### Densities of states near the Fermi level for crystals of four elements

The table lists densities of states near the Fermi level for 10 crystals of four elements, calculated with rSCAN in GPAW. Structures were relaxed beforehand with PBE. Mean atomic mass comes from the formula, not from the calculations.

| crystal | structure | DOS within 0.2 eV of the Fermi level (states/eV per atom) | mean atomic mass (u) |
|---|---|---|---|
| CuAuSn4Pb4 | C2 | 0.448 | 156 |
| AlPtIrAs | Pmn2_1 | 0.229 | 122 |
| TiTaCoRu | P4mm | 0.483 | 97 |
| Ni2Pt2SiGe3 | Pm | 0.297 | 94 |
| TiTaAlRu | P4mm | 1.089 | 89 |
| CuAuSi4Sn4 | C2 | 0.285 | 85 |
| Zn3Cd3Te2C2 | Cmm2 | 0.213 | 81 |
| CsKFe4As4 | Cmmm | 0.678 | 70 |
| NiPdSiGe | Pmn2_1 | 0.262 | 66 |
| Ti3TaSi2Ge2 | Pmmm | 0.542 | 66 |

The highest density of states near the Fermi level belongs to TiTaAlRu (1.089 states/eV per atom), the lowest to Zn3Cd3Te2C2 (0.213 states/eV per atom). Here density of states near the Fermi level says little about mean atomic mass. Mean density of states near the Fermi level: 0.705 states/eV per atom for the 3 crystals that contain tantalum, 0.345 states/eV per atom for the rest.